Computed with PET-MAD-S 1.6 (UPET): surface energy and mean nearest-neighbour distance for 12 films with (110) faces.

| crystal | crystal structure | film | surface energy (J/m²) | mean nearest-neighbour distance (Å) |
|---|---|---|---|---|
| WSi2(110) | I4/mmm | 11.4 Å | 2.254 | 2.543 |
| Zr2Cu(110) | I4/mmm | 11.3 Å | 1.872 | 2.761 |
| CoSi2(110) | fluorite | 9.4 Å | 1.827 | 2.277 |
| Ti4Al5Ag(110) | P4/mmm | 6.0 Å | 1.734 | 2.773 |
| AlInPt(110) | half-Heusler | 8.8 Å | 1.098 | 2.574 |
| LiGaAg2(110) | Heusler | 8.8 Å | 0.815 | 2.689 |
| AlSb(110) | zinc blende | 10.9 Å | 0.667 | 2.657 |
| LiIn(110) | CsCl type | 18.9 Å | 0.505 | 2.981 |
| AuSn(110) | CsCl type | 14.8 Å | 0.407 | 2.927 |
| PbSe(110) | rock salt | 13.1 Å | 0.311 | 2.882 |
| Sn4PbTe4Se(110) | I4mm | 6.4 Å | 0.127 | 2.874 |
| CsTlICl(110) | P4mm | 3.5 Å | 0.107 | 3.156 |

The mean nearest-neighbour distance ranges from 2.277 Å for CoSi2(110) to 3.156 Å for CsTlICl(110). A higher surface energy usually goes with a smaller mean nearest-neighbour distance. Compare Zr2Cu(110) and AlInPt(110): the surface energy of Zr2Cu(110) is higher (1.872 J/m² against 1.098 J/m²), while its mean nearest-neighbour distance is larger (2.761 Å against 2.574 Å). Another exception is Ti4Al5Ag(110) against AlSb(110). The surface energy of Ti4Al5Ag(110) is higher, 1.734 J/m² against 0.667 J/m², but its mean nearest-neighbour distance of 2.773 Å is larger than the 2.657 Å of AlSb(110).